**Table of band gap and ionisation energy for films that contain indium**

Listed below are 9 films that contain indium with their band gap and ionisation energy. All values were computed with HSEsol using VASP. Before the calculations reported here, each structure was relaxed using PBEsol.

\begin{tabular}{lrrrr}
\hline
crystal & crystal structure & film & band gap (eV) & ionisation energy (eV) \\
\hline
GaIn2As3(100) & Imm2 & 8.4 Å & 1.620 & 5.36 \\
GaInBP3(11-20) & P3m1 & 5.6 Å & 0.582 & 5.41 \\
VInC2(11-20) & R3m & 8.5 Å & 0.830 & 4.50 \\
AlGaInAs3(11-20) & P3m1 & 4.1 Å & 2.313 & 5.79 \\
InP(110) & zinc blende & 10.4 Å & 1.593 & 5.65 \\
GaInSb2(11-20) & P3m1 & 8.9 Å & 1.443 & 5.19 \\
TaInO4(001) & P2/c & 10.3 Å & 4.309 & 7.93 \\
InTe(110) & C2/m & 8.3 Å & 0.867 & 5.60 \\
In3Sb2P(010) & Imm2 & 6.7 Å & 0.845 & 5.23 \\
\hline
\end{tabular}

Extremes of ionisation energy: maximum 7.93 eV (TaInO4(001)), minimum 4.50 eV (VInC2(11-20)). Crystals with a higher ionisation energy tend to have a larger band gap. The trend does not hold for GaInBP3(11-20) relative to GaInSb2(11-20): ionisation energy 5.41 eV against 5.19 eV, band gap 0.582 eV against 1.443 eV. The crystal with the higher ionisation energy thus has the smaller band gap.